This section reports formation energy and lattice parameter b of 9 crystals of space group Pm that contain silicon, computed with vdW-DF-cx in SIESTA.

| crystal | formation energy (eV/atom) | b (Å) |
|---|---|---|
| Co2Ni2SiGe3 | −0.32 | 3.28 |
| CoNi2Si2Ge | −0.38 | 3.22 |
| PdPt3Si2Ge2 | −0.53 | 3.60 |
| CoPt3Si3Ge | −0.60 | 3.55 |
| Ti3TaSi4 | −0.74 | 3.66 |
| Ti3NbSi4 | −0.77 | 3.66 |
| Zr2TiTaSi4 | −0.81 | 3.74 |
| HfTi3Si4 | −0.82 | 3.67 |
| ZrHf3Si3Ge | −0.85 | 3.76 |

Of the crystals listed, ZrHf3Si3Ge has the largest lattice parameter b, at 3.76 Å, and CoNi2Si2Ge the smallest, at 3.22 Å. In general, the formation energy is lower where the lattice parameter b is larger. The relation is a tendency, not a rule. A counterexample is Co2Ni2SiGe3 against CoNi2Si2Ge: its lattice parameter b is larger (3.28 Å against 3.22 Å), but its formation energy of −0.32 eV/atom is higher than the −0.38 eV/atom of CoNi2Si2Ge. The mean lattice parameter b is 3.35 Å over the 3 crystals that contain cobalt and 3.68 Å over all other entries.